Results for rubidium-doped crystals that contain oxygen: distance to the site's neighbours and gap between filled and empty levels

Entries: 9 rubidium-doped crystals that contain oxygen. Columns: distance to the site's neighbours and gap between filled and empty levels, as calculated with r2SCAN in VASP 6.6.1.

| crystal | crystal structure | defect | mean distance to neighbours (Å) | gap between filled and empty levels (eV) |
|---|---|---|---|---|
| BaO | NiAs type | Rb-doped, cell of 36 atoms | 2.92 | 0.00 |
| SrAu2O4 | I4_1/a | Rb-doped, cell of 28 atoms | 2.80 | 0.00 |
| K2MoO4 | C2/m | Rb-doped, cell of 28 atoms | 2.89 | 4.75 |
| K3NaCr2O8 | P-3m1 | Rb-doped, cell of 28 atoms | 2.69 | 3.07 |
| K3TaO8 | I-42m | Rb-doped, cell of 24 atoms | 2.77 | 3.80 |
| CsHSO4 | P2_1/c | Rb-doped, cell of 28 atoms | 3.24 | 6.38 |
| KBe2BO3F2 | R32 | Rb-doped, cell of 36 atoms | 2.82 | 6.93 |
| K3NbO8 | I-42m | Rb-doped, cell of 48 atoms | 2.81 | 3.32 |
| BaTiO3 | P4mm | Rb-doped, cell of 40 atoms | 2.89 | 0.00 |

The mean gap between filled and empty levels is 4.37 eV among the 5 crystals that contain potassium and 1.59 eV among the rest. In this set, the distance to the site's neighbours does not follow the gap between filled and empty levels in any clear way.